Computed densities of states near the Fermi level of crystals that contain niobium

I calculated densities of states near the Fermi level for 17 crystals that contain niobium with LDA, using PySCF. The results are collected in the table below. All structures used here had first been relaxed with PBE+D3(BJ). Unlike the other values, the mean atomic mass follows from the formula alone.

| crystal | DOS within 0.2 eV of the Fermi level (states/eV per atom) | mean atomic mass (u) |
|---|---|---|
| NbWTe2Se2 (P3m1) | 0.56 | 115.0 |
| NbPtSe4 (P2/m) | 0.61 | 100.6 |
| HfNbSe4 (P2/m) | 0.42 | 97.9 |
| NbAsTe2Se2 (P-6m2) | 0.71 | 96.8 |
| NbBiSe2S2 (P3m1) | 0.78 | 87.3 |
| NbWSe2S2 (P3m1) | 0.46 | 83.1 |
| Nb2Se3S (P3m1) | 0.92 | 75.8 |
| NbMoSe2S2 (P3m1) | 0.46 | 68.5 |
| NbSeS (P-3m1) | 0.87 | 68.0 |
| Nb2SeS3 (P3m1) | 0.87 | 60.2 |
| ScNbSe2S2 (P3m1) | 0.93 | 60.0 |
| NbSnS4 (P2/m) | 0.43 | 56.6 |
| NbMoS4 (P-6m2) | 0.43 | 52.8 |
| NbS2 (P6_3/mmc) | 0.84 | 52.3 |
| NbS2 (CdI2 type) | 0.55 | 52.3 |
| NbS2 (R3m) | 0.84 | 52.3 |
| NbO2 (P6_3/mmc) | 0.74 | 41.6 |

In this table, knowing the mean atomic mass of a crystal tells me little about its density of states near the Fermi level. The mean atomic mass hardly separates NbMoS4 from NbS2 (P6_3/mmc) (52.8 u against 52.3 u). The density of states near the Fermi level, however, does: 0.43 states/eV per atom for NbMoS4, 0.84 states/eV per atom for NbS2 (P6_3/mmc). Of all the crystals, ScNbSe2S2 has the highest density of states near the Fermi level, at 0.93 states/eV per atom, and HfNbSe4 has the lowest, at 0.42 states/eV per atom.